We calculate the Young's modulus, bulk modulus and mean nearest-neighbour distance of 12 crystals of space group P4/mmm with PBEsol, using VASP, and collect the values in the table below.

| crystal | Young's modulus (GPa) | bulk modulus (GPa) | mean nearest-neighbour distance (Å) |
|---|---|---|---|
| Li2MgAg | 40.6 | 36 | 2.8583 |
| CsPbBr2Cl | 24.1 | 23 | 3.1084 |
| LuYAl2O6 | 362.9 | 219 | 1.9762 |
| Na2HF | 61.9 | 36 | 2.3430 |
| Sc5InN6 | 356.2 | 206 | 2.2244 |
| BaCdO2 | 104.0 | 93 | 2.5591 |
| Sc2SbP | 119.8 | 84 | 2.7769 |
| Fe6CoPt | 237.5 | 216 | 2.4605 |
| NaSbTe2 | 43.4 | 44 | 3.0515 |
| Ta3GaRu2 | 198.9 | 208 | 2.7302 |
| Sr2HfSnO6 | 248.8 | 167 | 2.2019 |
| AlCu2Mo3 | 157.6 | 211 | 2.6331 |

Ranking the crystals by bulk modulus and by Young's modulus gives broadly similar orders, with a higher bulk modulus usually meaning a higher Young's modulus. Counter to this tendency, the Young's modulus of AlCu2Mo3 (157.6 GPa) is lower than that of Sr2HfSnO6 (248.8 GPa), even though the bulk modulus of AlCu2Mo3 is higher (211 GPa vs 167 GPa). Fe6CoPt and Sc5InN6 also depart from the tendency: Fe6CoPt has the higher bulk modulus (216 GPa against 206 GPa), yet its Young's modulus is lower (237.5 GPa against 356.2 GPa). A close match in bulk modulus (206 GPa for Sc5InN6, 208 GPa for Ta3GaRu2) comes with a clear difference in Young's modulus (356.2 GPa for Sc5InN6, 198.9 GPa for Ta3GaRu2).